This screening covered 6 crystals that contain oxygen. Their density, mean nearest-neighbour distance and density of states near the Fermi level were computed with r2SCAN in VASP 6.6.1 and are collected in the table.

| crystal | structure | density (g/cm³) | mean nearest-neighbour distance (Å) | DOS within 0.2 eV of the Fermi level (states/eV per atom) |
|---|---|---|---|---|
| VHO2 | Cmcm | 4.054 | 1.6135 | 0.430 |
| SrCaZrNbO6 | F-43m | 5.005 | 2.1841 | 0.213 |
| SbO2 | rutile | 6.311 | 2.1256 | 0.303 |
| BaBiO3 | Fm-3m | 7.814 | 2.3299 | 0.052 |
| PbSbNO2 | P4/mmm | 9.370 | 2.1925 | 0.092 |
| TaO | Pm-3m | 13.110 | 2.1071 | 0.262 |

VHO2 and BaBiO3 mark the lower and upper limits of the mean nearest-neighbour distance, with 1.6135 Å and 2.3299 Å respectively. There is a general trend for the mean nearest-neighbour distance to fall as the density of states near the Fermi level rises, although it does not hold for every crystal. SbO2 goes against the trend when set beside TaO. Its density of states near the Fermi level is higher, 0.303 states/eV per atom against 0.262 states/eV per atom, while its mean nearest-neighbour distance is larger, 2.1256 Å against 2.1071 Å.